For 8 crystals of the CsCl type that contain cobalt, the density and longitudinal speed of sound were calculated with PBE using VASP. The results are given in the table.

| crystal | density (g/cm³) | longitudinal speed of sound (km/s) |
|---|---|---|
| FeCo | 8.30 | 6.1 |
| HfCo | 12.48 | 4.3 |
| CoGe | 8.69 | 4.8 |
| MnCo | 8.14 | 6.4 |
| AlCo | 6.15 | 7.3 |
| TiCo | 6.69 | 6.1 |
| BeCo | 6.48 | 7.4 |
| GaCo | 8.93 | 5.5 |

- Of the crystals in the table, HfCo has the highest density (12.48 g/cm³) and AlCo the lowest density (6.15 g/cm³).
- The longitudinal speed of sound tends to decrease as the density increases: crystals whose density is higher mostly have a lower longitudinal speed of sound.
- Although the density of MnCo (8.14 g/cm³) is higher than that of TiCo (6.69 g/cm³), the longitudinal speed of sound of MnCo (6.4 km/s) is higher than that of TiCo (6.1 km/s).